Calculated lattice parameter a and maximum atomic spin moment for crystals of space group Imma that contain oxygen

We ran PBE+U calculations in VASP for 17 crystals of space group Imma that contain oxygen, and the table shows the resulting lattice parameter a and maximum atomic spin moment. Unlike the other columns, the mean atomic mass is worked out from the formula alone.

| crystal | a (Å) | mean atomic mass (u) | max. spin moment of an atom (μB) |
|---|---|---|---|
| Gd2ScNbO7 | 7.377 | 51 | 6.84 |
| CrCo3Ge2O8 | 5.896 | 36 | 3.31 |
| In2FeO4 | 6.300 | 50 | 3.74 |
| Co2CuO4 | 5.791 | 35 | 2.54 |
| NaZrMnO4 | 6.039 | 33 | 3.88 |
| LiFeSnO4 | 6.054 | 35 | 4.30 |
| NaLiMn2O4 | 6.115 | 25 | 4.28 |
| Mn2OF3 | 6.325 | 30 | 4.59 |
| LiVPdO4 | 5.603 | 33 | 0.00 |
| CsVWO6 | 7.126 | 52 | 0.00 |
| Ba2AlCoO5 | 5.752 | 49 | 2.77 |
| Na2MnP2O7 | 8.335 | 23 | 4.62 |
| NaLiNi2O4 | 5.887 | 26 | 1.68 |
| MnCrFeO4 | 6.068 | 32 | 4.52 |
| NaMnFeO4 | 6.016 | 28 | 4.26 |
| CrFe2O4 | 6.095 | 33 | 4.29 |
| Fe2PtO4 | 6.041 | 53 | 3.72 |

Looking at lattice parameter a and maximum atomic spin moment side by side, most crystals with a larger lattice parameter a also show a larger maximum atomic spin moment. One exception is CsVWO6. Its lattice parameter a is larger than that of NaMnFeO4 (7.126 Å against 6.016 Å), yet its maximum atomic spin moment is smaller (0.00 μB against 4.26 μB). At the upper end of the lattice parameter a range is Na2MnP2O7, with 8.335 Å. At the lower end is LiVPdO4, with 5.603 Å.